The ionisation energy and electron affinity shown here for 9 films that contain arsenic come from RPBE calculations run in SIESTA 5.4.2. The crystal structures were relaxed with PBEsol before these calculations.

\begin{tabular}{lrrrr}
\hline
crystal & crystal structure & film & ionisation energy (eV) & electron affinity (eV) \\
\hline
Li2AlAuAs2(11-20) & R3m & 8.5 Å & 3.89 & 3.23 \\
GaInAs2(11-20) & R3m & 8.3 Å & 4.77 & 3.54 \\
Ga3As2P(10-10) & P6\_3mc & 10.2 Å & 4.72 & 3.57 \\
AlGa2SbAs2(100) & Imm2 & 8.3 Å & 4.56 & 3.74 \\
In4AsP2N(11-20) & R3m & 8.1 Å & 5.03 & 4.10 \\
SrNi2As2(101) & I4/mmm & 3.8 Å & 4.41 & 4.30 \\
Al3As2P(100) & I-4m2 & 9.9 Å & 5.17 & 4.37 \\
Al5AsP2N2(11-20) & R3m & 5.4 Å & 4.94 & 4.38 \\
AlIn2AsP2(11-20) & P3m1 & 6.1 Å & 5.11 & 4.50 \\
\hline
\end{tabular}

Al3As2P(100) comes out on top for ionisation energy with 5.17 eV, while Li2AlAuAs2(11-20) sits at the bottom with 3.89 eV. Crystals with a larger electron affinity tend to have a higher ionisation energy as well. Not every pair fits. The electron affinity of SrNi2As2(101) is larger than that of GaInAs2(11-20) (4.30 eV against 3.54 eV), and still the ionisation energy of SrNi2As2(101) is lower (4.41 eV against 4.77 eV). For the 5 crystals that contain phosphorus, the mean ionisation energy comes to 4.99 eV. The remaining crystals average 4.41 eV.